Electron affinity and minimum direct gap for a set of films that contain aluminium

The electron affinity and minimum direct gap in the following table are calculated values. They were obtained with HSE06@PBE in GPAW 26.7.0 for 11 films that contain aluminium. Note the two steps: the structures were relaxed with PBEsol, and the properties were calculated afterwards with a different method.

| crystal | crystal structure | film | electron affinity (eV) | minimum direct gap (eV) |
|---|---|---|---|---|
| LiAlS2(11-20) | P3m1 | 7.5 Å | 3.068 | 3.85 |
| Al2GaInP4(11-20) | P3m1 | 5.9 Å | 4.247 | 1.90 |
| Al2O3(10-11) | R-3c | 3.9 Å | 3.209 | 5.34 |
| Ga3AlN4(11-20) | P3m1 | 4.7 Å | 3.701 | 2.67 |
| AlGa2As2P(100) | I-4m2 | 5.9 Å | 4.756 | 1.33 |
| AlGa2P3(100) | Imm2 | 3.9 Å | 3.434 | 2.96 |
| Al4GaP5(100) | I-4 | 13.0 Å | 4.509 | 1.69 |
| Al2GaIn2As5(010) | Cm | 4.1 Å | 3.384 | 2.46 |
| AlAgO2(11-20) | R-3m | 7.2 Å | 3.350 | 2.77 |
| Al2GaN3(11-20) | P3m1 | 6.2 Å | 3.222 | 3.44 |
| GaAlAs2(11-20) | R3m | 8.0 Å | 3.855 | 2.13 |

With 5.34 eV, the minimum direct gap of Al2O3(10-11) is the largest in this table. The minimum direct gap of AlGa2As2P(100), 1.33 eV, is the smallest. As a tendency, a crystal with a larger minimum direct gap has a smaller electron affinity. Al2O3(10-11) and LiAlS2(11-20) go against this tendency. The minimum direct gap is 5.34 eV for Al2O3(10-11) and 3.85 eV for LiAlS2(11-20), so it is larger for Al2O3(10-11), but the electron affinity of Al2O3(10-11) is larger: 3.209 eV compared with 3.068 eV.